**Surface energy and band gap of films with (11-20) faces**

The table lists surface energy and band gap for 10 films with (11-20) faces. All values were calculated with r2SCAN in VASP.

| crystal | crystal structure | film | surface energy (J/m²) | band gap (eV) |
|---|---|---|---|---|
| Pb5Se2S3(11-20) | R-3m | 4.2 Å | 0.2 | 1.9 |
| CsCd4P3(11-20) | R-3m | 10.9 Å | 0.5 | 0.5 |
| B2PN(11-20) | R3m | 8.7 Å | 0.5 | 0.6 |
| GaInP2(11-20) | P3m1 | 4.0 Å | 0.6 | 2.2 |
| NiCuSb2(11-20) | P-3m1 | 4.0 Å | 0.7 | 0.0 |
| Al4PN3(11-20) | P3m1 | 4.9 Å | 1.4 | 1.9 |
| LaNi2Si(11-20) | R-3m | 6.0 Å | 1.5 | 0.0 |
| Ag2Pd7(11-20) | P-31m | 9.6 Å | 1.6 | 0.0 |
| B3AsP2(11-20) | P3m1 | 4.9 Å | 1.9 | 0.0 |
| SiC2(11-20) | P3m1 | 7.3 Å | 2.5 | 0.0 |

The surface energy and the band gap mostly move in opposite directions. Where the surface energy is higher, the band gap is usually smaller. Al4PN3(11-20) and CsCd4P3(11-20) are an example of an exception. Although the surface energy of Al4PN3(11-20) is higher, at 1.4 J/m² against 0.5 J/m², its band gap is larger, at 1.9 eV against 0.5 eV. The highest surface energy in the table is that of SiC2(11-20), 2.5 J/m². The lowest is that of Pb5Se2S3(11-20), 0.2 J/m².